Comparing volume per atom and transverse speed of sound in crystals of two elements

The table below lists the volume per atom and transverse speed of sound of 16 crystals of two elements. All values were calculated with PBEsol in VASP 6.6.1.

| crystal | structure | volume per atom (Å³) | transverse speed of sound (km/s) |
|---|---|---|---|
| CeSn3 | Cu3Au type | 24.9 | 2.178 |
| MoO3 | P4/nmm | 14.0 | 4.240 |
| MnN | rock salt | 8.3 | 4.784 |
| InP | P4_2/mnm | 26.8 | 2.165 |
| OsRe7 | P-6m2 | 14.5 | 3.092 |
| CrIr | P4/mmm | 12.7 | 3.501 |
| CdO | zinc blende | 16.3 | 1.525 |
| CdS | wurtzite | 24.8 | 1.898 |
| ZrZn3 | Cu3Au type | 16.1 | 2.648 |
| LiPd | WC type | 13.5 | 2.356 |
| Ti3Al | Cu3Au type | 16.0 | 4.018 |
| SiGe | P6_3mc | 21.2 | 3.811 |
| V3S2 | R32 | 13.8 | 2.880 |
| K2Pt | antifluorite | 35.0 | 1.347 |
| Ta3W | Fm-3m | 17.1 | 2.080 |
| ZrCr2 | cubic Laves | 14.6 | 2.718 |

- Comparing any two crystals in the table, the one with the higher transverse speed of sound will usually have the smaller volume per atom. This is a general pattern rather than a rule without exceptions.
- SiGe does not follow this pattern. Its transverse speed of sound of 3.811 km/s is higher than the 2.356 km/s of LiPd, yet its volume per atom, 21.2 Å³, is larger than that of LiPd (13.5 Å³).
- The crystal with the highest transverse speed of sound is MnN (4.784 km/s), and the one with the lowest transverse speed of sound is K2Pt (1.347 km/s).